Films that contain silicon: mean nearest-neighbour distance and electron affinity

The mean nearest-neighbour distance and electron affinity given here for 7 films that contain silicon are computed values. They come from PBEsol calculations carried out with VASP.

| crystal | crystal structure | film | mean nearest-neighbour distance (Å) | electron affinity (eV) |
|---|---|---|---|---|
| Si4GeC(010) | Cm | 3.6 Å | 1.9807 | 4.32 |
| TaSi2C3(11-20) | P3m1 | 6.3 Å | 1.8570 | 4.20 |
| ZnSiN2(100) | Pna2_1 | 13.1 Å | 1.7746 | 3.52 |
| Sc2TiSiO7(010) | Cm | 4.3 Å | 1.7738 | 2.12 |
| GaSiO3(11-20) | P-31m | 9.4 Å | 1.7668 | 4.15 |
| SiO2(110) | – | 9 Å, O at the surface | 1.7388 | 4.30 |
| Ga2SiGeO7(010) | Cm | 8.2 Å | 1.7294 | 4.90 |

Of all crystals listed, Ga2SiGeO7(010) has the largest electron affinity (4.90 eV). Sc2TiSiO7(010) has the smallest electron affinity (2.12 eV). The data give no sign of a systematic connection between mean nearest-neighbour distance and electron affinity. Sc2TiSiO7(010) and GaSiO3(11-20) are almost equal in mean nearest-neighbour distance. They are far apart in electron affinity: 2.12 eV against 4.15 eV. Their values of mean nearest-neighbour distance are 1.7738 Å and 1.7668 Å.